Calculations with LDA, carried out in GPAW, provided the band gaps of the 14 crystals that contain lithium given in the table. The geometries were not relaxed in these calculations but had been optimized earlier with PBEsol. Mean atomic masses were obtained from the chemical formulas rather than from the calculations.

```
crystal             band gap (eV)  mean atomic mass (u)
LiPdPt3 (P2/m)               0.00                139.72
CaLiPb2 (F-43m)              0.00                115.35
LiIn2Ag (F-43m)              0.00                 86.11
LiIn2Cu (F-43m)              0.00                 75.03
CaLiIn2 (F-43m)              0.00                 69.16
LiCuBr2 (Pmn2_1)             0.95                 57.57
RbLiTa2O6 (P4/mmm)           2.06                 55.03
LiSbBr2F2 (Pmn2_1)           2.74                 54.42
LiTaO3 (R-3)                 4.34                 47.18
Ca4Li2ZnCd (R-3m)            0.00                 44.00
CaLi2GeO4 (I-42m)            4.20                 23.82
Li3TlH8N4 (I-4)              1.57                 18.08
LiAlO2 (Pna2_1)              4.96                 16.48
LiNO2 (Imm2)                 1.93                 13.24
```

The mean atomic masses and band gaps in the table are broadly anticorrelated: crystals with a higher mean atomic mass mostly show a smaller band gap. An exception to this trend is LiTaO3: its mean atomic mass is higher than that of LiNO2 (47.18 u vs 13.24 u), yet its band gap is larger (4.34 eV vs 1.93 eV). A further exception is found for LiCuBr2 and Ca4Li2ZnCd: LiCuBr2 has the higher mean atomic mass of the two (57.57 u against 44.00 u), yet its band gap (0.95 eV) is larger than that of Ca4Li2ZnCd (0.00 eV).